**Survey of crystals of space group R3m with respect to densities of states near the Fermi level**

Calculations with PBEsol in FLEUR were carried out for 9 crystals of space group R3m. The table gives the resulting densities of states near the Fermi level. The mean atomic mass requires no calculation of the crystal, as it is fixed by the chemical formula.

```
crystal,mean atomic mass (u),DOS within 0.2 eV of the Fermi level (states/eV per atom)
TiTaC,80.28,0.67
HfTaC,123.82,0.60
Zr2Hf2N3,83.06,0.63
ZrTaC,94.73,0.62
Sn6BiAs,124.52,0.43
RuBiO3,71.61,0.60
AgInTe2,119.47,0.48
AlCoCu2,53.25,0.69
CaLi4MgSi2,18.54,0.16
```

No clear relation between the density of states near the Fermi level and the mean atomic mass can be seen in this table.